Table of density of states near the Fermi level, substitution energy and change in volume per atom for point defects in crystals that contain platinum

The table lists the density of states near the Fermi level, substitution energy and change in volume per atom of 6 point defects in crystals that contain platinum, calculated with BEEF-vdW in VASP 6.6.1.

| crystal | crystal structure | defect | DOS within 0.4 eV of the Fermi level (states/eV per atom) | substitution energy (eV) | change in volume (%) |
|---|---|---|---|---|---|
| Al3Pt2 | P-3m1 | In-doped, cell of 45 atoms | 0.207 | 1.44 | 1.27 |
| PtSi | Pnma | Re-doped, cell of 32 atoms | 0.256 | 0.54 | -0.64 |
| Al2Pt | antifluorite | Hg-doped, cell of 24 atoms | 0.392 | 1.98 | 2.25 |
| PtSn2 | fluorite | Au-doped, cell of 24 atoms | 0.428 | 1.05 | 1.65 |
| AuPt | R-3m | Ni-doped, cell of 32 atoms | 0.767 | 0.29 | -0.71 |
| CuPt7 | Fm-3m | Pd-doped, cell of 32 atoms | 1.271 | 0.03 | -0.06 |

The tendency is clear but not strict: a higher density of states near the Fermi level usually means a lower substitution energy. An exception: Hg-doped Al2Pt, with density of states near the Fermi level 0.392 states/eV per atom, has a substitution energy of 1.98 eV, while In-doped Al3Pt2, with density of states near the Fermi level 0.207 states/eV per atom, has 1.44 eV. So Hg-doped Al2Pt has the higher density of states near the Fermi level, but its substitution energy is higher. Density of states near the Fermi level ranges from 0.207 states/eV per atom for In-doped Al3Pt2 to 1.271 states/eV per atom for Pd-doped CuPt7.

Convention: defects are neutral, and the reference for added or removed atoms is the pure elements.